The table lists the change in volume per atom, distance to the site's neighbours and substitution energy of 7 strontium-doped crystals that contain arsenic, calculated with PET-OMat-S in UPET.

| crystal | crystal structure | defect | change in volume (%) | mean distance to neighbours (Å) | substitution energy (eV) |
|---|---|---|---|---|---|
| InAs | zinc blende | Sr-doped, cell of 32 atoms | 2.299 | 2.96 | -0.15 |
| ThSc3As4 | Pm-3m | Sr-doped, cell of 32 atoms | 0.164 | 2.86 | 0.99 |
| Ba2MgAs2 | Cmc2_1 | Sr-doped, cell of 30 atoms | -1.005 | 3.30 | -0.12 |
| BaMn2As2 | I4/mmm | Sr-doped, cell of 25 atoms | -1.068 | 3.65 | 0.09 |
| BaZnCuAs2 | I-4m2 | Sr-doped, cell of 25 atoms | -1.299 | 3.71 | 0.18 |
| K4CdAs2 | R-3m | Sr-doped, cell of 28 atoms | -1.403 | 3.73 | -0.74 |
| Rb2Ca2SbAs | P4mm | Sr-doped, +1.5% biaxial strain in the (001) plane, cell of 24 atoms | -1.652 | 4.06 | 0.36 |

Distance to the site's neighbours and change in volume per atom broadly run against each other in this set, with a larger distance to the site's neighbours usually matched by a smaller change in volume per atom. The tendency does not hold for Sr-doped InAs and Sr-doped ThSc3As4. Although Sr-doped InAs has a larger distance to the site's neighbours (2.96 Å, against 2.86 Å for Sr-doped ThSc3As4), its change in volume per atom of 2.299 % is larger than the 0.164 % of Sr-doped ThSc3As4. The largest distance to the site's neighbours in the table belongs to Sr-doped Rb2Ca2SbAs (4.06 Å). The smallest belongs to Sr-doped ThSc3As4 (2.86 Å). Only neutral defects are treated here, and the energies assume exchange of atoms with the pure elements.